This table holds calculated band gap and mean nearest-neighbour distance for 14 sheets that contain tin. The method was LDA, and the program was GPAW 26.7.0.

| crystal | band gap (eV) | mean nearest-neighbour distance (Å) |
|---|---|---|
| GaSnSbTe4 | 0.00 | 2.918 |
| SnTe2 | 0.00 | 2.905 |
| ZrSn2Te6 | 0.00 | 2.875 |
| GeSnBi4Se8 | 0.00 | 2.792 |
| SnTeSe | 0.00 | 2.773 |
| GaSnBiSe4 | 0.28 | 2.750 |
| GeSnSb4Se8 | 0.00 | 2.743 |
| Zr2SnSe6 | 0.00 | 2.664 |
| CaSnI2F2 | 2.20 | 2.645 |
| TiSnSe4 | 0.00 | 2.560 |
| ZrSn2S6 | 0.84 | 2.534 |
| Pt2SnTe3SeS2 | 1.17 | 2.493 |
| Pt2SnTeSe3S2 | 1.47 | 2.454 |
| MnSnP2S6 | 0.67 | 2.168 |

A larger mean nearest-neighbour distance usually goes with a smaller band gap in this table. Not all pairs follow the trend. GaSnBiSe4 has a larger mean nearest-neighbour distance than TiSnSe4 (2.750 Å vs. 2.560 Å). Its band gap is larger, though: 0.28 eV vs. 0.00 eV. Mean nearest-neighbour distance: 2.664 Å for Zr2SnSe6, 2.645 Å for CaSnI2F2. Band gap: 0.00 eV and 2.20 eV. Close in the first, clearly apart in the second. The mean nearest-neighbour distance spans from 2.168 Å for MnSnP2S6 to 2.918 Å for GaSnSbTe4.